The numbers below are calculated, not measured. They give minimum direct gaps for 8 crystals of space group C2/m that contain nitrogen, from LAK runs in VASP. The structures were relaxed with PBEsol before these calculations. I didn't calculate the mean atomic mass. It's taken from the formula of each crystal.

```
crystal  mean atomic mass (u)  minimum direct gap (eV)
Ga2InN3                    49                     1.36
YIn3N4                     61                     1.41
YGaInN3                    53                     1.61
Sc4InN5                    36                     1.87
Sc2InN3                    41                     1.92
Sc4AlN5                    28                     1.93
Sc3InN4                    38                     1.99
Al2InN3                    35                     3.60
```

There is a rough inverse trend. A higher mean atomic mass mostly comes with a smaller minimum direct gap. YIn3N4 and Ga2InN3 go against this. YIn3N4 has the higher mean atomic mass of the two (61 u against 49 u), but its minimum direct gap is larger: 1.41 eV against 1.36 eV.